## Crystals of space group I4mm that contain aluminium: computed volume per atom, density, band gap and lattice parameter c

r2SCAN+rVV10 calculations with VASP were performed for 6 crystals of space group I4mm that contain aluminium, and the resulting volume per atom, density, band gap and lattice parameter c are given in the table.

```
crystal   volume per atom (Å³)  density (g/cm³)  band gap (eV)   c (Å)
ZrTiAl6                 16.303             3.83          0.000  16.849
BaLaAlO4                13.441             6.48          3.086  12.778
LaAlPbO4                12.744             8.14          2.760  12.578
SrLaAlO4                12.578             5.99          3.485  12.483
CaLaAlO4                11.989             5.34          3.408  12.302
LaAl3Au                 20.649             6.70          0.000  10.905
```

- The volumes per atom range from 11.989 Å³ for CaLaAlO4 to 20.649 Å³ for LaAl3Au.
- As a general tendency, crystals whose band gap is larger have a smaller volume per atom.
- This tendency is not followed by BaLaAlO4 and LaAlPbO4. Although the band gap of BaLaAlO4 is larger (3.086 eV against 2.760 eV), its volume per atom of 13.441 Å³ is larger than the 12.744 Å³ of LaAlPbO4.
- A steady rise in volume per atom is observed along the series CaLaAlO4 11.989 Å³, SrLaAlO4 12.578 Å³, BaLaAlO4 13.441 Å³, in which one element is exchanged for successively heavier members of the same group.